### Computed values: lattice parameter a, formation energy and density of crystals of space group I4/mcm that contain oxygen

This table holds calculated lattice parameter a, formation energy and density for 13 crystals of space group I4/mcm that contain oxygen. The method was MACE-MPA-0+D3(BJ), run in MACE. Mean atomic mass comes from the chemical formula alone. No calculation was needed for it.

```
crystal  a (Å)  mean atomic mass (u)  formation energy (eV/atom)  density (g/cm³)
LaLuO3   5.842                  72.4                      -3.709              8.4
PbTiO3   5.576                  60.6                      -2.498              8.2
SrHfO3   5.744                  62.8                      -3.646              7.6
LuScO3   5.726                  53.6                      -3.181              6.8
LaAlO3   5.355                  42.8                      -3.583              6.5
SrSnO3   5.701                  50.9                      -2.508              6.3
BaZrO3   5.977                  55.3                      -3.468              6.1
Ba3SnO5  7.427                  67.9                      -2.534              6.0
LaScO3   5.680                  46.4                      -3.734              5.9
Ba3SiO5  7.372                  57.8                      -3.114              5.6
SrZrO3   5.800                  45.4                      -3.482              5.3
CaZrO3   5.692                  35.9                      -3.425              4.4
ScAlO3   5.116                  24.0                      -3.328              4.3
```

- Compare the mean atomic mass with the lattice parameter a. In most cases the crystal whose mean atomic mass is higher also has the larger lattice parameter a.
- PbTiO3 and SrZrO3 break the pattern. With 60.6 u against 45.4 u, PbTiO3 has the higher mean atomic mass. Its lattice parameter a of 5.576 Å is smaller than the 5.800 Å of SrZrO3.
- Another counter-example is SrHfO3 compared with BaZrO3. The higher mean atomic mass belongs to SrHfO3, with 62.8 u against 55.3 u. Even so, SrHfO3 has a lattice parameter a of 5.744 Å, which is smaller than the 5.977 Å of BaZrO3.
- The lattice parameter a ranges from 5.116 Å for ScAlO3 to 7.427 Å for Ba3SnO5.